**Calculated defect formation energy and density of states near the Fermi level for point defects in crystals that contain calcium**

This table covers 8 point defects in crystals that contain calcium. Their defect formation energy and density of states near the Fermi level come from PBEsol calculations run in VASP 6.6.1.

| crystal | crystal structure | defect | defect formation energy (eV) | DOS within 0.4 eV of the Fermi level (states/eV per atom) |
|---|---|---|---|---|
| CaPd3O4 | Pm-3n | O vacancy, cell of 31 atoms | 3.23 | 0.279 |
| Ca2Al3As3 | P4mm | Ca vacancy (next to 8 Al and 4 As), cell of 31 atoms | 1.50 | 0.301 |
| Ca3Zr3Sn2C2 | P-4m2 | Zr vacancy (site 1 of 2), cell of 29 atoms | 1.66 | 0.314 |
| CaAl2 | cubic Laves | Ca-on-Al antisite, cell of 24 atoms | 2.47 | 0.502 |
| CaAg | Cmcm | Ca vacancy, cell of 23 atoms | 1.51 | 0.515 |
| CaFeSO | P6_3mc | S vacancy, cell of 31 atoms | 3.31 | 0.521 |
| CaCo2As2 | I4/mmm | As-on-Co antisite, cell of 25 atoms | 2.46 | 0.646 |
| CaCo2P2 | I4/mmm | Ca vacancy, cell of 24 atoms | 3.15 | 0.659 |

The Ca vacancy in CaCo2P2 has the highest density of states near the Fermi level, 0.659 states/eV per atom, while the O vacancy in CaPd3O4 has the lowest, 0.279 states/eV per atom. No clear link between the density of states near the Fermi level and the defect formation energy appears in these data. The density of states near the Fermi level barely differs between the Ca vacancy in CaAg (0.515 states/eV per atom) and the S vacancy in CaFeSO (0.521 states/eV per atom), while the defect formation energy does: 1.51 eV against 3.31 eV.

Defect energies are for neutral defects and for atoms exchanged with the pure elements.